Sheets that contain phosphorus: density of states near the Fermi level, maximum atomic spin moment, layer spacing and mean nearest-neighbour distance

This table lists the density of states near the Fermi level, maximum atomic spin moment, layer spacing and mean nearest-neighbour distance of 8 sheets that contain phosphorus. All values were calculated with rev-vdW-DF2 in VASP.

```json
[
  {"crystal": "Fe2PBr", "form": "2 layers", "DOS within 0.2 eV of the Fermi level (states/eV per atom)": 0.71, "max. spin moment of an atom (μB)": 2.3, "layer spacing (Å)": 5.8126, "mean nearest-neighbour distance (Å)": 2.35},
  {"crystal": "Fe2PCl", "form": "4 layers", "DOS within 0.2 eV of the Fermi level (states/eV per atom)": 0.67, "max. spin moment of an atom (μB)": 2.2, "layer spacing (Å)": 5.7021, "mean nearest-neighbour distance (Å)": 2.32},
  {"crystal": "MnInPCl", "form": "2 layers", "DOS within 0.2 eV of the Fermi level (states/eV per atom)": 0.60, "max. spin moment of an atom (μB)": 2.8, "layer spacing (Å)": 8.5625, "mean nearest-neighbour distance (Å)": 2.55},
  {"crystal": "CrPI", "form": "parallel, P over Cr", "DOS within 0.2 eV of the Fermi level (states/eV per atom)": 0.57, "max. spin moment of an atom (μB)": 2.4, "layer spacing (Å)": 6.0112, "mean nearest-neighbour distance (Å)": 2.50},
  {"crystal": "MnPSe3", "form": "2 layers", "DOS within 0.2 eV of the Fermi level (states/eV per atom)": 0.41, "max. spin moment of an atom (μB)": 4.0, "layer spacing (Å)": 6.6481, "mean nearest-neighbour distance (Å)": 2.32},
  {"crystal": "Mn2P2Te3S3", "form": "2 layers", "DOS within 0.2 eV of the Fermi level (states/eV per atom)": 0.36, "max. spin moment of an atom (μB)": 3.9, "layer spacing (Å)": 6.6955, "mean nearest-neighbour distance (Å)": 2.32},
  {"crystal": "Mn2As3P2Cl3", "form": "2 layers", "DOS within 0.2 eV of the Fermi level (states/eV per atom)": 0.25, "max. spin moment of an atom (μB)": 4.0, "layer spacing (Å)": 5.4297, "mean nearest-neighbour distance (Å)": 2.41},
  {"crystal": "MnCrP2S6", "form": "2 layers", "DOS within 0.2 eV of the Fermi level (states/eV per atom)": 0.22, "max. spin moment of an atom (μB)": 3.9, "layer spacing (Å)": 6.2813, "mean nearest-neighbour distance (Å)": 2.15}
]
```

As a rule, the maximum atomic spin moment is smaller where the density of states near the Fermi level is higher. This is a tendency, not a strict law. MnPSe3 and MnCrP2S6 go against this tendency. MnPSe3 has the higher density of states near the Fermi level of the two (0.41 states/eV per atom against 0.22 states/eV per atom), yet its maximum atomic spin moment (4.0 μB) is larger than that of MnCrP2S6 (3.9 μB). If you separate the 5 crystals that contain manganese from the others, their mean maximum atomic spin moment is 3.7 μB, against 2.3 μB for the remainder.